The table below lists the density of states near the Fermi level, density and mean nearest-neighbour distance of 12 crystals of three elements, calculated with HSE06 in the unnamed plane-wave code. The mean atomic mass is taken from the formula of each crystal, not from the calculations.

```
crystal,DOS within 0.2 eV of the Fermi level (states/eV per atom),mean atomic mass (u),density (g/cm³),mean nearest-neighbour distance (Å)
Sr2HgPt (R3m),0.508,143,6.440,3.0244
InCu2Au (P4/mmm),0.218,110,11.629,2.7554
PdTeSe (P3m1),0.304,104,7.905,2.6008
FeCo2Pb (Heusler),0.370,95,10.971,2.6554
LaHfN2 (R-3m),0.218,86,10.078,2.3505
TiCu4Pt (F-43m),0.246,83,10.723,2.5204
La2YO2 (I4/mmm),0.758,80,4.509,2.6970
SrCu2Ge2 (I4/mmm),0.270,72,6.386,2.6519
PdRuO2 (R-3m),0.421,60,8.810,2.0015
NbGaN2 (P3m1),0.324,48,6.393,1.9819
TiAl3Ni2 (P-3m1),0.392,41,5.086,2.4958
Mg2Sc6C (Fm-3m),0.541,37,2.784,2.4730
```

Taken as a whole, the table shows a tendency for the density of states near the Fermi level to be lower in crystals whose density is higher. PdRuO2 goes against this trend. Its density is higher than that of SrCu2Ge2, 8.810 g/cm³ against 6.386 g/cm³. Yet its density of states near the Fermi level is higher, 0.421 states/eV per atom against 0.270 states/eV per atom.